For this part of the report, 12 crystals that contain indium were calculated with PBE in the unnamed plane-wave code, and their elastic constant C11, mean nearest-neighbour distance and bulk modulus are given in the table.

| crystal | C11 (GPa) | mean nearest-neighbour distance (Å) | bulk modulus (GPa) |
|---|---|---|---|
| GaInCu2O4 (P-6m2) | 170.0 | 1.92 | 130.36 |
| Ga5In3N8 (P3m1) | 250.0 | 2.00 | 146.43 |
| YGaIn2O6 (R3) | 259.1 | 2.08 | 146.90 |
| TiIn2MoO6 (P4/mmm) | 286.2 | 2.12 | 164.46 |
| InBP2 (P3m1) | 117.7 | 2.14 | 80.36 |
| YSc2InN4 (R3m) | 346.2 | 2.31 | 176.56 |
| InCu2Sb (P-6m2) | 109.9 | 2.63 | 77.04 |
| In2SbAs (R3m) | 72.7 | 2.74 | 41.33 |
| La4InGe4Sn (P4/m) | 79.1 | 2.90 | 58.85 |
| InRuSn4 (I4/mcm) | 109.0 | 2.92 | 64.68 |
| YIn3 (Cu3Au type) | 85.4 | 3.29 | 53.64 |
| LaIn3 (Cu3Au type) | 83.0 | 3.39 | 49.96 |

Crystals with a higher bulk modulus tended to have a smaller mean nearest-neighbour distance. The trend was broken by YSc2InN4 and GaInCu2O4: although the bulk modulus of YSc2InN4 (176.56 GPa) was higher than that of GaInCu2O4 (130.36 GPa), its mean nearest-neighbour distance (2.31 Å) was larger than that of GaInCu2O4 (1.92 Å).